Calculations with VASP 6.6.1 at the PBEsol level supply the basal-plane thermal expansion coefficient at 300 K, maximum zone-centre phonon frequency without LO shift and isotopically pure lattice thermal conductivity at 300 K of the 7 crystals that contain indium assembled in the table.

| crystal | basal-plane thermal expansion coefficient at 300 K (×10⁻⁶/K) | max. phonon at Γ, no LO shift (cm⁻¹) | lattice thermal conductivity at 300 K, single isotopes (W/(m K)) |
|---|---|---|---|
| GaInN2 (R3m) | 5.11 | 647.46 | 75 |
| Sc2GaInN4 (R-3m) | 9.73 | 627.93 | 7 |
| ScGaIn2N4 (R-3m) | 12.15 | 609.15 | 3 |
| Sc2AlInN4 (R-3m) | 8.77 | 672.10 | 9 |
| GaInN2 (R-3m) | 13.88 | 561.58 | 5 |
| KInSe2 (I4/mcm) | 33.51 | 228.52 | 2 |
| InCuO2 (R-3m) | 4.99 | 655.56 | 27 |

On the whole, the basal-plane thermal expansion coefficient at 300 K and the isotopically pure lattice thermal conductivity at 300 K move in opposite directions: where the basal-plane thermal expansion coefficient at 300 K is larger, the isotopically pure lattice thermal conductivity at 300 K is usually lower. One pair that goes against it is GaInN2 (R3m) and InCuO2. Although GaInN2 (R3m) has the larger basal-plane thermal expansion coefficient at 300 K, 5.11 ×10⁻⁶/K compared with 4.99 ×10⁻⁶/K, its isotopically pure lattice thermal conductivity at 300 K of 75 W/(m K) is higher than the 27 W/(m K) of InCuO2.

It should be kept in mind that such calculations cannot establish whether every one of these crystals can actually be made, and some are known only on paper.